# Calculated band gap and ionisation energy, films with (010) faces

The table lists band gap and ionisation energy for 11 films with (010) faces. I calculated all values with PBEsol in GPAW.

| crystal | crystal structure | film | band gap (eV) | ionisation energy (eV) |
|---|---|---|---|---|
| SiGe3Br(010) | – | 13 Å, H-capped, Br at the surface | 0.2 | 5.3 |
| In4SbAsP2(010) | Cm | 6.4 Å | 0.4 | 5.0 |
| Ge2SnTe3(010) | Cm | 4.2 Å | 0.4 | 4.4 |
| HgPb3Te3Se(010) | Amm2 | 6.1 Å | 0.6 | 4.6 |
| Li2TiO3(010) | Immm | 5.9 Å | 1.0 | 4.9 |
| AlGa2Sb2As(010) | Imm2 | 4.2 Å | 1.1 | 5.0 |
| Na2CdSnSe4(010) | C2/m | 8.0 Å | 1.5 | 5.4 |
| AlGa2In2As5(010) | Cm | 4.1 Å | 1.6 | 5.3 |
| ZnBeTeS(010) | Cm | 5.8 Å | 1.6 | 5.7 |
| NaNO2(010) | Imm2 | 10.8 Å | 2.0 | 6.2 |
| YTaO4(010) | P2/c | 10.8 Å | 4.1 | 7.6 |

Of all entries, YTaO4(010) has the highest ionisation energy (7.6 eV) and Ge2SnTe3(010) the lowest (4.4 eV). The ionisation energy and the band gap tend to rise together in this table. SiGe3Br(010) and Li2TiO3(010) go against this. SiGe3Br(010) has the higher ionisation energy (5.3 eV against 4.9 eV), yet its band gap is smaller: 0.2 eV against 1.0 eV. 3 crystals contain oxygen. Their ionisation energy averages 6.2 eV, against 5.1 eV for the remaining ones.